### Table of density of states near the Fermi level and mean nearest-neighbour distance for crystals that contain strontium

The table holds density of states near the Fermi level and mean nearest-neighbour distance for 9 crystals that contain strontium. The values come from vdW-DF-cx calculations run in SIESTA 5.4.2. The formula alone determines the mean atomic mass given in the table.

```
crystal       structure  DOS within 0.2 eV of the Fermi level (states/eV per atom)  mean atomic mass (u)  mean nearest-neighbour distance (Å)
SrLi2       cubic Laves                                                        1.0                    34                               3.4197
SrAl2       cubic Laves                                                        0.5                    47                               3.0753
RbSr3AsSe2       P4/mmm                                                        0.2                    83                               3.0752
SrCuSb         P6_3/mmc                                                        0.1                    91                               2.8641
SrSi2          I4_1/amd                                                        0.3                    48                               2.6232
SrTiNi2Sb2          R3m                                                        0.3                    83                               2.5386
SrRh2P2          I4/mmm                                                        0.6                    71                               2.5381
BaSrRu2O6          Amm2                                                        0.7                    52                               2.1211
Sr2TaFeO6        P4/mmm                                                        0.3                    51                               2.0983
```

Density of states near the Fermi level ranges from 0.1 states/eV per atom for SrCuSb to 1.0 states/eV per atom for SrLi2. The tendency is clear but not strict: a higher mean atomic mass usually means a lower density of states near the Fermi level. SrRh2P2 and SrSi2 do not fit. The mean atomic mass is higher for SrRh2P2 (71 u against 48 u), while the density of states near the Fermi level of SrRh2P2 is higher (0.6 states/eV per atom against 0.3 states/eV per atom).